### Summary of Young's modulus, volume per atom and transverse speed of sound across crystals of space group P4/mmm

You'll find 12 crystals of space group P4/mmm listed below together with their Young's modulus, volume per atom and transverse speed of sound, each calculated with PBEsol using VASP 6.6.1.

| crystal | Young's modulus (GPa) | volume per atom (Å³) | transverse speed of sound (km/s) |
|---|---|---|---|
| CaHgF4 | 74.68 | 13.829 | 2.08 |
| InNi2Cu | 185.30 | 12.781 | 2.71 |
| CsMg4P3 | 52.31 | 24.600 | 2.80 |
| K2BrF | 26.61 | 28.869 | 2.03 |
| Y3Zn2Ag | 86.68 | 22.128 | 2.31 |
| Ti2BeRu | 225.68 | 13.475 | 3.71 |
| LaScAl2O6 | 318.76 | 10.077 | 4.82 |
| LaScP2 | 126.81 | 22.749 | 3.37 |
| RhRu | 499.13 | 13.338 | 3.99 |
| Li2BrCl | 51.78 | 18.080 | 2.66 |
| ZrNbCN | 463.55 | 11.434 | 4.99 |
| NbMoC2 | 502.98 | 10.574 | 4.90 |

K2BrF has the largest volume per atom in the table, at 28.869 Å³, and LaScAl2O6 the smallest, at 10.077 Å³. In most cases a larger volume per atom goes with a lower Young's modulus, although there are exceptions. LaScP2 goes against this: its volume per atom is larger than that of CaHgF4 (22.749 Å³ against 13.829 Å³), yet its Young's modulus is higher (126.81 GPa against 74.68 GPa). The volume per atom hardly differs between Ti2BeRu (13.475 Å³) and RhRu (13.338 Å³), whereas the Young's modulus does: 225.68 GPa for Ti2BeRu, 499.13 GPa for RhRu.